# Mean nearest-neighbour distance, density and band gap of crystals that contain lead

Each row is one of 12 crystals that contain lead, with its mean nearest-neighbour distance, density and band gap as calculated with MS2 in VASP.

```
crystal            structure  mean nearest-neighbour distance (Å)  density (g/cm³)  band gap (eV)
Li2PbBiN                P4mm                               2.3350             7.83           0.00
Li2PbBiSb               P4mm                               2.9093             6.63           0.00
SnPb3                  I-42d                               3.1085            10.29           0.00
CdPbSe2               P4/mmm                               2.9569             7.67           0.00
Ba2ZrPbO6               I4/m                               2.2397             7.30           2.42
BaZr2PbO6               P4mm                               2.1831             7.07           3.25
CaZr2PbO6              I-42m                               2.1792             6.46           3.39
AuPb4                   Ccce                               2.9235            12.26           0.00
BaTiSnPbO6             F-43m                               2.1534             7.72           3.23
ZnPb3               P6_3/mmc                               3.2765            10.80           0.00
Sr2HfPbO6               C2/m                               2.1608             7.69           2.48
HfPbO3      cubic perovskite                               2.2202            10.44           2.48
```

If we look down the mean nearest-neighbour distance column, ZnPb3 has the largest mean nearest-neighbour distance, 3.2765 Å, while BaTiSnPbO6 has the smallest mean nearest-neighbour distance, 2.1534 Å. Most of the time, the crystal with the larger band gap is the one with the smaller mean nearest-neighbour distance. Take BaZr2PbO6 and Sr2HfPbO6, though. The band gap of BaZr2PbO6 is larger, 3.25 eV to 2.48 eV, but its mean nearest-neighbour distance, at 2.1831 Å, is larger than the 2.1608 Å of Sr2HfPbO6.